Calculations with TASK in VASP gave the band gap and maximum atomic spin moment of the 6 crystals that contain oxygen shown below. The crystal structures were relaxed beforehand with HSE06. The mean atomic mass is not a computed result. It follows from the chemical formula.

```
crystal    structure  band gap (eV)  max. spin moment of an atom (μB)  mean atomic mass (u)
MoO2        fluorite           1.60                               2.0                  42.6
Ba2LaRuO6        P-1           1.31                               2.2                  61.1
Ba2AlRuO6      Fm-3m           0.84                               2.0                  49.9
AlCoNO        Pmc2_1           0.75                               2.6                  29.0
Ba2RuBO6       Fm-3m           0.41                               1.9                  48.3
Ba2TlRuO6      Fm-3m           0.18                               2.1                  67.6
```

The data give no clear trend of maximum atomic spin moment with mean atomic mass. At the two ends of the range in maximum atomic spin moment stand AlCoNO, with 2.6 μB, and Ba2RuBO6, with 1.9 μB.